# A table of films with (100) faces with their density of states near the Fermi level and work function

We consider 13 films with (100) faces. Their density of states near the Fermi level and work function, given in the table, are results of WC calculations carried out in SIESTA. The structures on which these results rest had been relaxed with PBEsol beforehand.

| crystal | crystal structure | film | DOS within 0.2 eV of the Fermi level (states/eV per atom) | work function (eV) |
|---|---|---|---|---|
| TiO(100) | C2/m | 12.3 Å | 0.603 | 2.604 |
| BaSrSi4(100) | I-4m2 | 6.7 Å | 0.404 | 2.796 |
| ZrTa2(100) | I4/mmm | 6.7 Å | 1.447 | 3.131 |
| Zr5CN4(100) | C2/m | 18.7 Å | 0.312 | 3.149 |
| TiSi2(100) | Fddd | 3.6 Å | 0.630 | 3.712 |
| TaWN2(100) | Pmn2_1 | 6.1 Å | 0.335 | 3.931 |
| Mo2AsP(100) | Pmn2_1 | 9.8 Å | 0.629 | 4.252 |
| ZrCuSiAs(100) | P4/nmm | 5.5 Å | 0.602 | 4.502 |
| Co2NiSi6(100) | I4/mmm | 3.8 Å | 0.505 | 4.658 |
| VCoSi(100) | Pnma | 8.9 Å | 0.800 | 4.698 |
| CoCu4(100) | C2/m | 11.0 Å | 0.823 | 4.712 |
| PdSi(100) | Pnma | 11.1 Å | 0.359 | 4.802 |
| TiRuO4(100) | Cmmm | 6.4 Å | 0.685 | 5.723 |

The work function is largest for TiRuO4(100), which reaches 5.723 eV, and smallest for TiO(100), which has 2.604 eV. No consistent connection between the density of states near the Fermi level and the work function can be discerned in these data. Grouping the table, we obtain a mean work function of 4.689 eV for the 3 crystals that contain cobalt and of 3.860 eV for all others.